### Results: longitudinal speed of sound, minimum optical phonon frequency and elastic constant C33 of crystals that contain tellurium

For 10 crystals that contain tellurium, we calculated the longitudinal speed of sound, minimum optical phonon frequency and elastic constant C33 with PBE in SIESTA, and the results are collected below. No calculation is needed for the mean atomic mass, which is fixed by the chemical formula.

| crystal | structure | longitudinal speed of sound (km/s) | mean atomic mass (u) | min. optical phonon at Γ (cm⁻¹) | C33 (GPa) |
|---|---|---|---|---|---|
| CdHg4Te5 | I-4m2 | 2.83 | 155.28 | 22 | 49 |
| HgTe | wurtzite | 2.84 | 164.09 | 14 | 68 |
| Cd2HgTe3 | I-4m2 | 3.02 | 134.70 | 30 | 49 |
| HgZnTe2 | R3m | 3.07 | 130.29 | 27 | 72 |
| HgZnTe2 | P-4m2 | 3.42 | 130.29 | 38 | 70 |
| ZnTe | wurtzite | 3.81 | 96.49 | 42 | 92 |
| Zn2TeSe | P-4m2 | 3.87 | 84.33 | 66 | 67 |
| Zn4TeSeS2 | P3m1 | 4.39 | 66.53 | 36 | 111 |
| Li5GaTeN2 | P4/mmm | 4.61 | 28.89 | 45 | 135 |
| Ti4TeSe3 | P-6m2 | 5.62 | 69.50 | 94 | 209 |

On the whole, crystals with a higher mean atomic mass have a lower longitudinal speed of sound, though the trend is not strict. Comparing HgTe and CdHg4Te5 shows an exception. The mean atomic mass is higher for HgTe (164.09 u) than for CdHg4Te5 (155.28 u). The longitudinal speed of sound, however, is higher for HgTe (2.84 km/s) than for CdHg4Te5 (2.83 km/s).